Using optB88-vdW in CP2K, I worked out the Fermi velocity, formation energy, lattice parameter a and density for 8 crystals of the CsCl type, and these calculated values make up the table below.

```json
[
  {"crystal": "CaTl", "mean Fermi velocity (×10⁵ m/s)": 9.126, "formation energy (eV/atom)": -0.50, "a (Å)": 3.86, "density (g/cm³)": 7.044},
  {"crystal": "TiPd", "mean Fermi velocity (×10⁵ m/s)": 3.490, "formation energy (eV/atom)": -0.49, "a (Å)": 3.17, "density (g/cm³)": 8.029},
  {"crystal": "CaCd", "mean Fermi velocity (×10⁵ m/s)": 6.770, "formation energy (eV/atom)": -0.42, "a (Å)": 3.81, "density (g/cm³)": 4.563},
  {"crystal": "LiIn", "mean Fermi velocity (×10⁵ m/s)": 12.128, "formation energy (eV/atom)": -0.30, "a (Å)": 3.42, "density (g/cm³)": 5.071},
  {"crystal": "TaRu", "mean Fermi velocity (×10⁵ m/s)": 3.417, "formation energy (eV/atom)": -0.30, "a (Å)": 3.17, "density (g/cm³)": 14.728},
  {"crystal": "NaPb", "mean Fermi velocity (×10⁵ m/s)": 10.936, "formation energy (eV/atom)": -0.18, "a (Å)": 3.87, "density (g/cm³)": 6.606},
  {"crystal": "AlRu", "mean Fermi velocity (×10⁵ m/s)": 5.424, "formation energy (eV/atom)": -0.63, "a (Å)": 3.00, "density (g/cm³)": 7.841},
  {"crystal": "VRu", "mean Fermi velocity (×10⁵ m/s)": 2.990, "formation energy (eV/atom)": -0.23, "a (Å)": 3.00, "density (g/cm³)": 9.329}
]
```

Crystals whose Fermi velocity is higher mostly turn out to have a lower density. One exception concerns NaPb and CaCd. The Fermi velocity is higher for NaPb (10.936 ×10⁵ m/s) than for CaCd (6.770 ×10⁵ m/s), while the density of NaPb, at 6.606 g/cm³, is higher than that of CaCd, at 4.563 g/cm³.